The following table reports calculated values of the density of states near the Fermi level, volume per atom and formation energy for 17 crystals of space group P-6m2 that contain iridium, obtained at the PBEsol level in VASP. The mean atomic mass given in the table is not a calculated result but follows directly from the chemical formula.

```
crystal     mean atomic mass (u)  DOS within 0.2 eV of the Fermi level (states/eV per atom)  volume per atom (Å³)  formation energy (eV/atom)
Co7Ir                      75.59                                                       1.00                 11.04                      0.0614
Co2NiIr                    92.19                                                       1.30                 11.68                      0.0842
Cr6PdIr                    76.33                                                       1.39                 12.09                      0.1464
Cu7Ir                      79.63                                                       0.44                 13.00                      0.2960
SrIr2PbO6                  77.53                                                       0.46                 13.44                     -1.2040
IrRu5                     116.26                                                       0.81                 13.44                     -0.0203
Ir3Ru7                    128.42                                                       0.84                 13.56                     -0.0009
NiPd2IrGe2                101.50                                                       0.49                 13.87                     -0.3120
Pd2Ir2SiGe                116.33                                                       0.50                 13.95                     -0.2285
NiAgIr6                   164.99                                                       1.74                 14.04                      0.3427
Al3Cu3Ir2                  82.00                                                       0.40                 14.34                     -0.3198
TiNbIr6                   161.76                                                       0.55                 14.39                     -0.6600
NbIr6Mo                   167.77                                                       0.47                 14.43                     -0.5040
NbIr6W                    178.76                                                       0.45                 14.47                     -0.5117
Al6CuIr                    52.21                                                       0.33                 15.25                     -0.2957
GaIr2Sb                   143.98                                                       0.38                 17.71                     -0.2180
GaIr2Bi                   165.79                                                       0.43                 18.71                      0.0230
```

On the whole, the volume per atom and the density of states near the Fermi level move in opposite directions: where the volume per atom is larger, the density of states near the Fermi level is usually lower. One departure from the trend concerns NiAgIr6 and Cu7Ir. Although the volume per atom of NiAgIr6 is larger, at 14.04 Å³ compared with 13.00 Å³, its density of states near the Fermi level is higher, 1.74 states/eV per atom against 0.44 states/eV per atom.

Another case runs against the tendency. Although the volume per atom of TiNbIr6 (14.39 Å³) is larger than that of SrIr2PbO6 (13.44 Å³), its density of states near the Fermi level, at 0.55 states/eV per atom, is higher than the 0.46 states/eV per atom found for SrIr2PbO6. Of the crystals in the table, NiAgIr6 has the highest density of states near the Fermi level, at 1.74 states/eV per atom, while Al6CuIr has the lowest, at 0.33 states/eV per atom. With almost matching volumes per atom of 13.95 Å³ and 14.04 Å³, Pd2Ir2SiGe and NiAgIr6 nonetheless differ distinctly in density of states near the Fermi level (0.50 states/eV per atom versus 1.74 states/eV per atom). Those 3 crystals in the table that contain nickel show a mean density of states near the Fermi level of 1.18 states/eV per atom, the rest one of 0.60 states/eV per atom.